Crystals that contain sulfur: effective electron mass, Debye temperature and bulk modulus

The table lists 14 crystals that contain sulfur together with their effective electron mass, Debye temperature and bulk modulus, as calculated with PBEsol in Quantum ESPRESSO 7.5.

| crystal | structure | electron mass (mₑ) | elastic Debye temperature (K) | bulk modulus (GPa) |
|---|---|---|---|---|
| ZnCd2HgS4 | P-4m2 | 0.09 | 222.2 | 65.16 |
| Zn2CdHgS4 | R3m | 0.09 | 243.0 | 67.62 |
| Zn6Te3Se2S | P3m1 | 0.10 | 247.7 | 58.08 |
| LiAgS | half-Heusler | 0.10 | 283.0 | 61.75 |
| Zn3CdSeS3 | R3m | 0.14 | 288.9 | 70.60 |
| Zn3CdSeS3 | Pm | 0.14 | 287.4 | 70.69 |
| Sr3PbS4 | Pm-3m | 0.18 | 291.9 | 55.31 |
| MgS | zinc blende | 0.25 | 350.5 | 57.12 |
| Y4MgZnS8 | F-43m | 0.30 | 316.3 | 69.25 |
| Na8SO3 | Pm-3m | 0.31 | 422.0 | 40.61 |
| LiInS2 | R-3m | 0.46 | 365.3 | 53.88 |
| Sc2TeS2 | Immm | 0.49 | 330.6 | 53.78 |
| RbLaS2 | R-3m | 0.63 | 255.6 | 40.56 |
| Ta2S5 | Pmmn | 0.76 | 157.9 | 21.10 |

Na8SO3 and RbLaS2 have almost the same bulk modulus (40.61 GPa and 40.56 GPa), but their effective electron mass differs clearly, 0.31 mₑ against 0.63 mₑ. Where the bulk modulus is higher, the effective electron mass is usually smaller. Zn3CdSeS3 (Pm) and ZnCd2HgS4 go against this. The bulk modulus of Zn3CdSeS3 (Pm) is higher (70.69 GPa versus 65.16 GPa), but its effective electron mass, 0.14 mₑ, is larger than the 0.09 mₑ of ZnCd2HgS4. The 6 crystals that contain zinc have a mean effective electron mass of 0.14 mₑ, compared with 0.40 mₑ for the rest.